## Calculated formation energy and band gap of crystals of space group P1

Listed here are 9 crystals of space group P1 with their formation energy and band gap. The values come from calculations with PBEsol, run in GPAW 26.7.0.

\begin{tabular}{lrr}
\hline
crystal & formation energy (eV/atom) & band gap (eV) \\
\hline
ZrSi3Ge5Pb & 0.1242 & 0.0 \\
Si10Ge5C & 0.1162 & 0.0 \\
Cd2Ge2Bi2AsP & 0.0862 & 0.0 \\
Pd4TeSe3S4 & -0.2877 & 0.0 \\
Mg4ZrSi2SnN8 & -1.0467 & 2.5 \\
Ti2SiGeN4O2 & -1.4528 & 2.5 \\
Si2SnS2O4 & -1.7252 & 2.0 \\
ZrSiGeSnO8 & -2.2272 & 3.3 \\
YScTa2O8 & -3.2492 & 3.3 \\
\hline
\end{tabular}

Crystals with a larger band gap tend to have a lower formation energy. Compared with Si2SnS2O4, Mg4ZrSi2SnN8 has a larger band gap, 2.5 eV against 2.0 eV. Even so, its formation energy of -1.0467 eV/atom is higher than that of Si2SnS2O4, -1.7252 eV/atom. ZrSi3Ge5Pb shows the highest formation energy in the table (0.1242 eV/atom), while YScTa2O8 shows the lowest (-3.2492 eV/atom). Split by whether they contain oxygen, the crystals give mean formation energies of -2.1636 eV/atom for the 4 that do and -0.2016 eV/atom for the others.

As a rule, band gaps from PBEsol fall below the measured ones. Whether each of these crystals can actually be made is not shown by such calculations. Some of them exist only on paper.